The following table covers 10 crystals that contain nitrogen. It shows their calculated band gaps, obtained with r2SCAN in the unnamed code. One column needs no calculation at all. The mean atomic mass comes straight from the chemical formula.

```
crystal,structure,band gap (eV),mean atomic mass (u)
TaN,P-6m2,0.0,97.48
Ta3N,Cu3Au type,0.0,139.21
CrN,Pmmn,0.3,33.00
B3As2N,I-4m2,0.4,32.71
LaTiO2N,P1,0.7,46.56
Ga3InN4,P-4m2,1.2,47.50
Ga3InN4,Pmm2,1.3,47.50
YGa3N4,P3m1,2.0,44.26
ZnSiN2,Pna2_1,3.9,30.37
BN,Amm2,4.8,12.41
```

- Most crystals with a higher mean atomic mass have a smaller band gap. This is a tendency, not a strict rule.
- Not every pair fits. Compare Ga3InN4 (Pmm2) (mean atomic mass 47.50 u, band gap 1.3 eV) with CrN (mean atomic mass 33.00 u, band gap 0.3 eV). The mean atomic mass is higher for Ga3InN4 (Pmm2), and yet the band gap is larger.
- Ga3InN4 (P-4m2) and B3As2N also go against the tendency. With 47.50 u, the mean atomic mass of Ga3InN4 (P-4m2) is higher than the 32.71 u of B3As2N. Its band gap, however, is larger, at 1.2 eV compared with 0.4 eV.